Using r2SCAN+D4 in VASP 6.6.1, we calculated the minimum direct gaps of 8 crystals that contain cadmium, and the results are collected in the table below. Before any of these values were calculated, the structures were relaxed using PBE. Mean atomic masses come straight from the formulae rather than from the calculations.

```
crystal             mean atomic mass (u)  minimum direct gap (eV)
Cd2HgTe3 (I-4m2)                   134.7                    0.447
CdHgC2O6 (R-3)                      43.3                    2.682
CdTe (P3_221)                      120.0                    0.539
Cd5Te2SeS2 (I-4m2)                  96.0                    0.827
In2CdO4 (spinel)                    58.0                    1.496
MgCd2Te3 (P3m1)                    105.3                    1.491
CdSe (zinc blende)                  95.7                    0.954
CdTe (zinc blende)                 120.0                    1.067
```

No crystal in the table has a minimum direct gap above that of CdHgC2O6, which comes to 2.682 eV, and none falls below that of Cd2HgTe3, at 0.447 eV. As a loose trend, the mean atomic mass is lower in those crystals whose minimum direct gap is larger. One pair that breaks the pattern is MgCd2Te3 and CdSe. Although MgCd2Te3 has a larger minimum direct gap (1.491 eV, compared with 0.954 eV for CdSe), its mean atomic mass is higher (105.3 u, compared with 95.7 u). A mean minimum direct gap of 0.874 eV for the 5 crystals that contain tellurium compares with 1.711 eV for all the others.